Data on crystals of two elements: transverse speed of sound and shear modulus

The transverse speed of sound and shear modulus of the 11 crystals of two elements in the following table are calculated values, obtained with SevenNet-0+D3(BJ) as implemented in SevenNet.

| crystal | transverse speed of sound (km/s) | shear modulus (GPa) |
|---|---|---|
| AlN (wurtzite) | 5.565 | 101.39 |
| TiO2 (I4_1/amd) | 3.579 | 49.16 |
| ZnO (rock salt) | 2.668 | 48.32 |
| InN (wurtzite) | 2.630 | 47.08 |
| ZnO (wurtzite) | 2.571 | 36.74 |
| KCl (rock salt) | 2.396 | 11.55 |
| ZnO (P4_2/mnm) | 2.307 | 28.32 |
| ZnSe (wurtzite) | 2.065 | 22.43 |
| ZnSe (zinc blende) | 2.064 | 22.47 |
| KBr (rock salt) | 1.863 | 9.76 |
| CdTe (wurtzite) | 1.199 | 8.24 |

In general, a higher transverse speed of sound goes along with a higher shear modulus in this set. This is not without exceptions. KCl, whose transverse speed of sound of 2.396 km/s is higher than that of ZnSe (zinc blende) (2.064 km/s), has a shear modulus of 11.55 GPa, which is lower than the 22.47 GPa of ZnSe (zinc blende). Among the entries, AlN has the highest transverse speed of sound at 5.565 km/s, while CdTe has the lowest, at 1.199 km/s.